# Computed minimum direct gap and ionisation energy of selected films with (10-10) faces

For 7 films with (10-10) faces, the minimum direct gap and ionisation energy were calculated with WC using Quantum ESPRESSO 7.5, and the results are collected in the table below. The geometries come from an earlier relaxation with PBEsol.

| crystal | crystal structure | film | minimum direct gap (eV) | ionisation energy (eV) |
|---|---|---|---|---|
| BN(10-10) | wurtzite | 6.6 Å | 4.542 | 5.78 |
| Sc2GaInO6(10-10) | P-3m1 | 11.7 Å | 2.127 | 5.40 |
| ZnTe(10-10) | – | 11 Å, Te at the surface | 1.673 | 5.13 |
| Zn3Te2Se(10-10) | – | 11 Å, Se at the surface | 1.500 | 5.40 |
| Zn3Te2S(10-10) | – | 11 Å, S at the surface | 1.332 | 5.41 |
| ZnO(10-10) | wurtzite | 11.2 Å | 0.861 | 5.84 |
| KSnAs(10-10) | – | 7 Å, As at the surface | 0.647 | 3.19 |

The ionisation energy ranges from 3.19 eV for KSnAs(10-10) to 5.84 eV for ZnO(10-10). The minimum direct gap and the ionisation energy do not appear to be related in any clear way for these crystals.